Crystals that contain silicon compared by band gap and mean nearest-neighbour distance

We calculated the band gap and mean nearest-neighbour distance for 8 crystals that contain silicon, using PBE+D3 in CP2K, and collected the results in the table that follows. Keep in mind that the mean atomic mass is fixed by the formula and isn't calculated.

| crystal | structure | mean atomic mass (u) | band gap (eV) | mean nearest-neighbour distance (Å) |
|---|---|---|---|---|
| Si3C5 | P-43m | 18 | 1.443 | 1.740 |
| Si3N4 | I-43d | 20 | 4.113 | 1.752 |
| Si2GeO6 | C222 | 25 | 4.451 | 1.635 |
| Si2GeSnO8 | Pmmm | 31 | 1.895 | 1.836 |
| BaSi6 | Cmcm | 44 | 0.000 | 2.506 |
| SiGe3 | P3m1 | 61 | 0.000 | 2.441 |
| SiSe2 | C2 | 62 | 1.230 | 2.309 |
| SiSb2 | Pa-3 | 91 | 0.000 | 2.787 |

If you sort by band gap, the mean nearest-neighbour distances tend to drop as you go, so a larger band gap mostly goes with a smaller mean nearest-neighbour distance. Compare Si3N4 with Si3C5. The band gap is larger for Si3N4 (4.113 eV against 1.443 eV), but the mean nearest-neighbour distance of Si3N4 is larger (1.752 Å against 1.740 Å).